**Films with (110) faces and their mean nearest-neighbour distance and surface energy**

Each row is one of 16 films with (110) faces, and the columns give its mean nearest-neighbour distance and surface energy as calculated with PET-OMat-S using UPET.

```
crystal	crystal structure	film	mean nearest-neighbour distance (Å)	surface energy (J/m²)
NbW6(110)	C2/m	13.2 Å	2.678	3.348
TiMo4(110)	I4/m	15.0 Å	2.639	3.073
Fe2Ni3Ru(110)	P4/mmm	3.5 Å	2.410	2.401
Ni3Pt(110)	P4/mmm	5.6 Å	2.455	2.207
Fe2PdPt(110)	P4/mmm	5.8 Å	2.639	2.006
MgNbPt2(110)	P4/mmm	8.1 Å	2.775	1.810
Ti(110)	fcc	7.2 Å	2.803	1.768
TiCo(110)	CsCl type	10.4 Å	2.498	1.712
ScP(110)	rock salt	5.6 Å	2.610	1.607
GdN(110)	rock salt	10.4 Å	2.297	1.564
NiPtGe2(110)	Pmc2_1	12.4 Å	2.408	0.919
FeNiP4(110)	P2/m	5.0 Å	2.217	0.707
BaS(110)	rock salt	11.4 Å	3.119	0.656
GePb(110)	zinc blende	9.1 Å	2.796	0.473
ZnSe(110)	zinc blende	16.2 Å	2.454	0.306
TeSe(110)	P4/mmm	8.6 Å	2.816	0.040
```

NbW6(110) has the highest surface energy, 3.348 J/m², and TeSe(110) the lowest, 0.040 J/m². Sorting by mean nearest-neighbour distance does not sort the crystals by surface energy in any clear way, so the two seem unrelated in this table. Compare Fe2Ni3Ru(110) and NiPtGe2(110): the mean nearest-neighbour distance is almost equal (2.410 Å against 2.408 Å), while the surface energy is 2.401 J/m² against 0.919 J/m².